We calculated the density and volume per atom of 14 crystals that contain tungsten. The method was LDA, and the program was SIESTA 5.4.2. The mean atomic mass is not a calculated result. It follows from the formula.

```
crystal,structure,density (g/cm³),mean atomic mass (u),volume per atom (Å³)
Ca2WMoO8,I-4,5.558,40.66,12.149
Ti2VWS8,Cmm2,4.547,48.92,17.864
ZrWO4,P4/mmm,9.295,56.51,10.095
ReW2O9,P-3m1,7.232,58.16,13.352
Al5CuWMo,P4/mmm,7.045,59.78,14.090
HfW3S4O4,Cmmm,8.856,76.85,14.411
WMoP2Br2,P-6m2,7.913,83.59,17.542
WMoSe3S,P3m1,8.021,91.46,18.934
WC,rock salt,16.012,97.93,10.155
WMoTe2S2,P3m1,8.245,99.85,20.109
WMoTe2Se2,P3m1,8.834,115.49,21.708
WPbSe4,P2/m,8.259,117.82,23.687
Co3Pt2W5,P4/mmm,18.407,148.62,13.407
Ta5NbW6,Cm,17.950,175.06,16.194
```

Co3Pt2W5 has the highest density in the table, 18.407 g/cm³. Ti2VWS8 has the lowest, 4.547 g/cm³. Crystals with a higher mean atomic mass mostly have a higher density as well. There are exceptions. Compare WMoSe3S and ZrWO4: mean atomic mass 91.46 u and 56.51 u, density 8.021 g/cm³ and 9.295 g/cm³. Here the crystal with the higher mean atomic mass has the lower density, against the trend. Why is WMoSe3S less dense than ZrWO4 when its atoms are heavier? Each atom takes up more room, 18.934 Å³ against 10.095 Å³. Density is mean atomic mass over volume per atom. The larger volume wins. A further case does not fit either. For WMoTe2S2 the mean atomic mass is 99.85 u, and for HfW3S4O4 it is 76.85 u. The mean atomic mass of WMoTe2S2 is therefore higher. Its density, however, is lower: 8.245 g/cm³ for WMoTe2S2 and 8.856 g/cm³ for HfW3S4O4. WMoTe2S2 is less dense than HfW3S4O4 because its atoms take up more room. The volume per atom is 20.109 Å³ for WMoTe2S2 and 14.411 Å³ for HfW3S4O4. This is enough to outweigh the heavier atoms of WMoTe2S2, since density is mass per atom over volume per atom. The mean atomic mass is almost equal for WC (97.93 u) and WMoTe2S2 (99.85 u). The density is not: 16.012 g/cm³ for WC, 8.245 g/cm³ for WMoTe2S2. Some of these crystals exist only on paper. Calculations like these do not show which ones can be made.